Crystals that contain potassium: computed band gaps

Below you will find band gaps of 9 crystals that contain potassium. The numbers come from TPSS calculations run in Quantum ESPRESSO. We did not relax the structures in this step. That had already been done with PBEsol. Mean atomic mass is listed for reference only. It comes from the formula, not from the calculations.

| crystal | band gap (eV) | mean atomic mass (u) |
|---|---|---|
| CsKCd2Cl6 (Fm-3m) | 2.2 | 61 |
| KBr (rock salt) | 4.9 | 60 |
| KAgBr2 (Pmmn) | 2.3 | 77 |
| KYHg2Cl8 (Cm) | 2.2 | 68 |
| KYCd2Cl8 (Cm) | 3.4 | 53 |
| K3BrCl2 (I4/mmm) | 5.3 | 45 |
| KAgBr2 (P4/mmm) | 1.3 | 77 |
| KC (I4_1/acd) | 3.7 | 26 |
| KC (Immm) | 3.7 | 26 |

Sorting by mean atomic mass mostly sorts by band gap in reverse: crystals with a higher mean atomic mass generally show a smaller band gap. KBr goes against this: its mean atomic mass is higher than that of KC (I4_1/acd) (60 u against 26 u), yet its band gap is larger (4.9 eV against 3.7 eV).

For CsKCd2Cl6 and KBr the mean atomic mass is almost equal (61 u vs. 60 u), whereas the band gap is clearly different (2.2 eV vs. 4.9 eV). K3BrCl2 comes out on top for band gap with 5.3 eV, while KAgBr2 (P4/mmm) sits at the bottom with 1.3 eV. Keep in mind that these calculations cannot show whether all of these crystals can be made. Some of them exist only on paper.